### Mean nearest-neighbour distance, density of states near the Fermi level and density in crystals of space group R-3m that contain tin

Listed below are 13 crystals of space group R-3m that contain tin with their mean nearest-neighbour distance, density of states near the Fermi level and density, as computed with PBE in SIESTA.

```
crystal,mean nearest-neighbour distance (Å),DOS within 0.2 eV of the Fermi level (states/eV per atom),density (g/cm³)
La2AgAu4Sn,3.065,0.387,11.7
Ni4CuAuSn2,2.588,0.569,10.6
SnPb,3.498,0.538,8.7
GeSnN2,2.257,0.269,7.0
Sn5Bi,3.168,0.444,6.9
Ni3Sn2S2,2.353,0.566,6.8
TiSnC2,2.267,0.234,6.5
Zn6AlSn,2.637,0.322,6.5
Li4Cd2SnPb,2.901,0.323,6.2
Li4In2SnPb,2.967,0.346,5.8
Li4Zn2SnPb,2.794,0.303,5.7
SiSn,2.585,0.209,4.3
Li4Mg2SnPb,2.905,0.230,4.3
```

The density of states near the Fermi level of Ni4CuAuSn2 (0.569 states/eV per atom) is close to that of Ni3Sn2S2 (0.566 states/eV per atom). Their density, however, differs clearly, at 10.6 g/cm³ and 6.8 g/cm³. Crystals with a higher density of states near the Fermi level generally have a higher density as well.

Li4In2SnPb and GeSnN2 are one exception. Li4In2SnPb has the higher density of states near the Fermi level of the two, 0.346 states/eV per atom compared with 0.269 states/eV per atom, while its density, 5.8 g/cm³, is lower than that of GeSnN2, 7.0 g/cm³. The tendency is also not followed by Ni3Sn2S2 relative to La2AgAu4Sn: with a higher density of states near the Fermi level (0.566 states/eV per atom as opposed to 0.387 states/eV per atom), Ni3Sn2S2 has a lower density (6.8 g/cm³ as opposed to 11.7 g/cm³). For the 4 crystals that contain lithium, the density averages 5.5 g/cm³. The remaining crystals average 7.7 g/cm³. Such results leave open whether every crystal listed can be synthesized. Several are hypothetical structures.